I ran r2SCAN+D3(BJ) calculations in GPAW on 7 crystals of space group Pmn2_1 to get their minimum direct gaps. The table gives the results. I used structures relaxed with PBEsol as input for these calculations. I did not calculate the mean atomic mass. It comes from the chemical formula alone.

| crystal | minimum direct gap (eV) | mean atomic mass (u) |
|---|---|---|
| GaInP2 | 1.55 | 62 |
| Al2SeS | 2.16 | 41 |
| AlInAsP | 1.80 | 62 |
| Ga2SeS | 2.29 | 63 |
| In2SeS | 1.71 | 85 |
| GaInAsP | 1.03 | 73 |
| InBAsP | 0.43 | 58 |

The largest minimum direct gap here belongs to Ga2SeS, at 2.29 eV. At the other end is InBAsP, with 0.43 eV. I see no clear relation between the mean atomic mass and the minimum direct gap in this table.